Table of shear modulus, minimum optical phonon frequency, product of resistivity and mean free path and Drude plasma energy: crystals with the Heusler structure

The table lists the shear modulus, minimum optical phonon frequency, product of resistivity and mean free path and Drude plasma energy of 8 crystals with the Heusler structure, calculated with PBE in VASP 6.6.1.

| crystal | shear modulus (GPa) | min. optical phonon at Γ (cm⁻¹) | resistivity × mean free path (×10⁻¹⁶ Ω m²) | Drude plasma energy (eV) |
|---|---|---|---|---|
| TiCo2Sn | 78 | 194.44 | 26.91 | 2.7 |
| MgAlAg2 | 30 | 89.43 | 11.61 | 7.5 |
| TiCu2Ag | 38 | 141.49 | 10.75 | 4.1 |
| Al2CoRu | 112 | 213.73 | 10.28 | 5.6 |
| TiNbRu2 | 68 | 171.08 | 9.74 | 4.5 |
| TiTaRu2 | 74 | 160.14 | 9.63 | 4.9 |
| Al2CuRh | 50 | 129.06 | 8.32 | 7.2 |
| Ni2AgSn | 31 | 138.59 | 7.72 | 6.4 |

Where the minimum optical phonon frequency is higher, the shear modulus is usually higher too. Compare TiCu2Ag with Al2CuRh: the minimum optical phonon frequency is 141.49 cm⁻¹ against 129.06 cm⁻¹, while the shear modulus is 38 GPa against 50 GPa, so TiCu2Ag has the lower shear modulus despite the higher minimum optical phonon frequency.